What you see in the table are the minimum direct gaps of 11 crystals of two elements, calculated with GLLB-SC using GPAW. The crystal structures were relaxed beforehand with r2SCAN, and these calculations start from those structures. The mean atomic mass is not a calculated result. It follows directly from the formula.

```
crystal,mean atomic mass (u),minimum direct gap (eV)
CO2 (P4_12_12),14.7,10.7
SiO2 (P4_12_12),20.0,9.9
GeO2 (P4_12_12),34.9,6.5
GeO2 (P1),34.9,6.9
ZnS (P3m1),48.7,3.7
AlAs (wurtzite),51.0,3.1
Ta2O5 (Pbam),63.1,5.4
Na3Bi (Fm-3m),69.5,0.7
CdS (NiAs type),72.2,1.6
RbBr (rock salt),82.7,8.4
Cs3Sb (P6_3/mmc),130.1,2.1
```

The minimum direct gap spans from 0.7 eV for Na3Bi up to 10.7 eV for CO2. The minimum direct gap and the mean atomic mass mostly pull in opposite directions here. Where the minimum direct gap is larger, the mean atomic mass is usually lower. Not every pair fits. For RbBr the minimum direct gap is 8.4 eV and for ZnS it is 3.7 eV, so RbBr is ahead there. Its mean atomic mass, however, is higher: 82.7 u for RbBr, 48.7 u for ZnS. In the series CO2 10.7 eV, SiO2 9.9 eV, GeO2 (P4_12_12) 6.5 eV we swap one element for the next one down its group, and each swap lowers the minimum direct gap. A quick split helps here: the 5 crystals that contain oxygen come to 7.9 eV in mean minimum direct gap, the others to 3.3 eV.